Using Elk 10.4.9, the Fermi velocity and density of states near the Fermi level of 11 crystals with the hcp structure were calculated with AM05. The results are tabulated below. Before these calculations, the structures were relaxed with PBEsol.

| crystal | mean Fermi velocity (×10⁵ m/s) | DOS within 0.2 eV of the Fermi level (states/eV per atom) |
|---|---|---|
| Zn | 13.7 | 0.20 |
| Ag | 12.9 | 0.28 |
| Os | 8.0 | 0.57 |
| Li | 7.9 | 0.49 |
| Ru | 6.6 | 0.79 |
| Re | 5.5 | 0.85 |
| Tc | 5.3 | 1.03 |
| Lu | 3.1 | 1.62 |
| Ti | 2.8 | 1.07 |
| Y | 2.7 | 1.94 |
| Sr | 2.6 | 1.35 |

In general, the density of states near the Fermi level is lower where the Fermi velocity is higher. An exception is seen for Os and Li: Os has the higher Fermi velocity of the two (8.0 ×10⁵ m/s against 7.9 ×10⁵ m/s), yet its density of states near the Fermi level is higher (0.57 states/eV per atom against 0.49 states/eV per atom). Of the listed crystals, Zn has the highest Fermi velocity, at 13.7 ×10⁵ m/s, and Sr the lowest, at 2.6 ×10⁵ m/s.